## Minimum direct gap and ionisation energy for a set of films with (010) faces

With r2SCAN in VASP 6.6.1, the minimum direct gap and ionisation energy were calculated for 18 films with (010) faces. The table collects the results.

| crystal | crystal structure | film | minimum direct gap (eV) | ionisation energy (eV) |
|---|---|---|---|---|
| BaAg2SnS4(010) | I222 | 3.6 Å | 2.4 | 6.04 |
| Sc3AlInN5(010) | Imm2 | 4.5 Å | 1.6 | 4.04 |
| Al3SbPN(010) | Cm | 3.6 Å | 2.4 | 5.78 |
| YSc2In2N5(010) | Imm2 | 4.6 Å | 1.4 | 4.01 |
| CsO(010) | Immm | 12.7 Å | 1.6 | 2.36 |
| IrAs2(010) | P2_1/c | 6.1 Å | 0.8 | 5.15 |
| Cd3Se2S(010) | Cmc2_1 | 11.0 Å | 1.7 | 6.03 |
| MgCdHgTe3(010) | Imm2 | 4.6 Å | 1.9 | 5.61 |
| InAlN2(010) | Cm | 5.0 Å | 1.1 | 5.32 |
| ZnInAgTe3(010) | Cm | 8.9 Å | 1.6 | 5.33 |
| Al3AsPN(010) | Imm2 | 3.7 Å | 1.6 | 5.12 |
| Ga3InAs2P2(010) | Cm | 4.0 Å | 2.3 | 5.59 |
| BaCSNCl(010) | P2_1/m | 4.6 Å | 4.7 | 6.70 |
| ZrSiGe2O8(010) | Cmmm | 9.6 Å | 2.4 | 7.16 |
| GaIn2Sb2As(010) | Imm2 | 13.3 Å | 0.3 | 4.64 |
| BiSeI(010) | Pnma | 8.5 Å | 2.2 | 6.12 |
| TaTlS3(010) | Pnma | 5.2 Å | 1.5 | 6.46 |
| GaIn3Sb2As2(010) | Cm | 11.0 Å | 0.8 | 4.90 |

Of all entries, ZrSiGe2O8(010) has the highest ionisation energy (7.16 eV) and CsO(010) the lowest (2.36 eV). Across the table, a larger minimum direct gap is mostly found in crystals whose ionisation energy is higher. One exception is IrAs2(010): its ionisation energy is higher than that of CsO(010) (5.15 eV against 2.36 eV), yet its minimum direct gap is smaller, at 0.8 eV against 1.6 eV. Averaged over the 4 crystals that contain sulfur, the ionisation energy is 6.31 eV, against 5.08 eV for the rest.